### Table of crystals that contain gold with volume per atom, density of states near the Fermi level and density

This table covers 11 crystals that contain gold. For each crystal it gives the volume per atom, density of states near the Fermi level and density. The values come from calculations with OFR2 in VASP 6.6.1.

```
crystal      structure  volume per atom (Å³)  DOS within 0.2 eV of the Fermi level (states/eV per atom)  density (g/cm³)
Au3Pt2            R-3m                  16.2                                                       0.45            20.05
Au5Sn              R32                  18.0                                                       0.27            16.95
VAu3        Cu3Au type                  16.7                                                       0.84            15.94
InAuPd2         P4/mmm                  16.3                                                       0.19            13.34
Nb3Au2          I4/mmm                  17.3                                                       0.68            12.88
InAg2Au         P4/mmm                  17.9                                                       0.28            12.23
Ti3Au            Pm-3n                  16.2                                                       0.93             8.75
BaIn2AuGe         I4mm                  25.3                                                       0.32             8.37
BaAuSi2Ge         I4mm                  21.0                                                       0.24             7.32
CdAu2GeTe4       I-42m                  30.9                                                       0.10             7.31
BaAl2AuGe         I4mm                  21.9                                                       0.30             7.00
```

As a rule, a higher density goes with a smaller volume per atom in this table. An exception is Au5Sn. Its density of 16.95 g/cm³ is higher than the 8.75 g/cm³ of Ti3Au. Its volume per atom of 18.0 Å³ is larger than the 16.2 Å³ of Ti3Au. The higher density of Au5Sn comes from its heavier atoms. On average they weigh 183.9 u, against 85.1 u in Ti3Au. This outweighs the larger volume per atom of Au5Sn. A similar density does not mean a similar volume per atom. BaAuSi2Ge and CdAu2GeTe4 show this. Their densities are 7.32 g/cm³ and 7.31 g/cm³, their volumes per atom 21.0 Å³ and 30.9 Å³. The mean volume per atom is 24.8 Å³ for the 4 crystals that contain germanium. It is 16.9 Å³ for the others.